**Crystals of four elements: densities of states near the Fermi level**

For 13 crystals of four elements I give here the densities of states near the Fermi level. The values come from my own calculations with PBE, run in CP2K. Before these calculations I relaxed the crystal structures with a different method, rev-vdW-DF2. The mean atomic mass in the table is not a result of the calculations. It follows directly from the formula.

| crystal | structure | mean atomic mass (u) | DOS within 0.2 eV of the Fermi level (states/eV per atom) |
|---|---|---|---|
| NbSi3Ge2C2 | P3m1 | 43 | 0.37 |
| Si2GeSnC2 | P3m1 | 45 | 0.30 |
| TiWSeS3 | P3m1 | 68 | 0.28 |
| ZrWSeS3 | P3m1 | 75 | 0.28 |
| PtSiSnC | R3m | 88 | 0.29 |
| HfWSeS3 | P3m1 | 90 | 0.26 |
| TaMoSe3S | P3m1 | 91 | 0.43 |
| Pt2AsPSe6 | Cm | 97 | 0.57 |
| NbReTe2Se2 | P2/m | 115 | 0.42 |
| NbPtTe2Se2 | P2/m | 117 | 0.71 |
| NbPtTe2Se2 | P3m1 | 117 | 0.50 |
| TaWTeSe3 | P3m1 | 122 | 0.48 |
| TaWTe2Se2 | P3m1 | 130 | 0.52 |

The density of states near the Fermi level ranges from 0.26 states/eV per atom for HfWSeS3 to 0.71 states/eV per atom for NbPtTe2Se2 (P2/m). A higher mean atomic mass mostly goes with a higher density of states near the Fermi level in this table. The density of states near the Fermi level of HfWSeS3 is lower than that of NbSi3Ge2C2 (0.26 states/eV per atom against 0.37 states/eV per atom), even though HfWSeS3 has the higher mean atomic mass (90 u against 43 u). With mean atomic masses of 115 u and 117 u, NbReTe2Se2 and NbPtTe2Se2 (P2/m) are almost alike in this respect. Their densities of states near the Fermi level, 0.42 states/eV per atom and 0.71 states/eV per atom, are not. The 5 crystals that contain tellurium have a mean density of states near the Fermi level of 0.53 states/eV per atom. The others average 0.35 states/eV per atom.